For 12 crystals that contain caesium we calculated the mean nearest-neighbour distance and band gap with optB88-vdW in CP2K, and the table collects the results. Keep in mind that the mean atomic mass comes from the formula, not from the calculations.

| crystal | structure | mean nearest-neighbour distance (Å) | band gap (eV) | mean atomic mass (u) |
|---|---|---|---|---|
| Cs2SnBr2Cl4 | I4/mmm | 2.812 | 1.5 | 76.24 |
| CsI3 | Pnma | 3.199 | 1.5 | 128.40 |
| CsAlTeSe | Fmmm | 2.778 | 2.1 | 91.62 |
| Cs4As3Cl3 | Cm | 3.068 | 0.4 | 86.28 |
| CsBr | CsCl type | 3.742 | 4.4 | 106.41 |
| Cs2Pd3S4 | Fmmm | 2.667 | 1.3 | 79.26 |
| Cs2PtH3F3 | Fmm2 | 2.081 | 2.3 | 57.88 |
| CsLaS2 | R-3m | 3.079 | 2.4 | 83.98 |
| CsCl | CsCl type | 3.585 | 5.2 | 84.18 |
| Cs2NaAlCl6 | Fm-3m | 2.653 | 4.0 | 52.85 |
| CsRb3H4 | Pm-3m | 3.039 | 2.5 | 49.17 |
| Cs2NaScCl6 | Fm-3m | 2.755 | 3.9 | 54.65 |

If you sort by mean atomic mass, the mean nearest-neighbour distance tends to climb along with it. It is a tendency, not a strict rule. Not every pair fits. For Cs2Pd3S4 the mean atomic mass is 79.26 u and for CsRb3H4 it is 49.17 u, so Cs2Pd3S4 is ahead there. Its mean nearest-neighbour distance, however, is smaller: 2.667 Å for Cs2Pd3S4, 3.039 Å for CsRb3H4.